Table of formation energy and density for crystals that contain copper

We have now calculated the formation energy and density for 18 crystals that contain copper, using r2SCAN in GPAW, and the results are collected in the table. The mean atomic mass is not a calculated result. It follows directly from the formula.

| crystal | structure | mean atomic mass (u) | formation energy (eV/atom) | density (g/cm³) |
|---|---|---|---|---|
| CuAsS | Pnma | 56.84 | -0.25 | 4.9 |
| Ti3Cu | Pm-3n | 51.79 | -0.05 | 5.6 |
| CuPdSnBi | P3m1 | 124.41 | -0.16 | 9.9 |
| In6NiCu2Ag3Au3 | R3 | 119.28 | -0.09 | 10.2 |
| Al4CuRh | P4/mmm | 45.73 | -0.39 | 4.6 |
| MgCd3Cu8 | P-4m2 | 72.49 | -0.04 | 8.4 |
| ScCuSn | half-Heusler | 75.74 | -0.62 | 6.3 |
| Cu5AuSn6 | P-3m1 | 102.25 | -0.03 | 8.8 |
| YCu2Pb | Heusler | 105.80 | -0.24 | 9.3 |
| ScCuS2 | P3m1 | 43.16 | -1.53 | 3.9 |
| Cu4ICl3 | P-43m | 60.93 | -0.47 | 4.7 |
| CoCu2 | fluorite | 62.01 | 0.62 | 7.3 |
| CuGeSN | P6_3mc | 45.56 | 0.71 | 3.7 |
| Cu7Rh | P-6m2 | 68.47 | 0.23 | 8.6 |
| V7Cu | I4/mmm | 52.52 | 0.04 | 6.6 |
| AlCu2Pt | R3m | 87.29 | -0.44 | 11.0 |
| TiCu2W | P4mm | 89.70 | 0.18 | 10.7 |
| InCuPdBi | P3m1 | 123.44 | -0.19 | 10.0 |

At the top end of the density column is AlCu2Pt (11.0 g/cm³), and at the bottom end is CuGeSN (3.7 g/cm³). As a rough rule here, the higher the density, the higher the mean atomic mass. Compare AlCu2Pt with CuPdSnBi. The density is higher for AlCu2Pt (11.0 g/cm³ against 9.9 g/cm³), but the mean atomic mass of AlCu2Pt is lower (87.29 u against 124.41 u). The lower density of CuPdSnBi comes entirely from how much space its atoms need. Its volume per atom is 20.793 Å³, against 13.121 Å³ for AlCu2Pt, which outweighs the heavier atoms of CuPdSnBi. For the 3 crystals that contain sulfur, the density comes to 4.2 g/cm³ on average, against 8.1 g/cm³ for the remaining ones.

As a caveat, this kind of calculation does not show which of these crystals can be made, and some exist only on paper.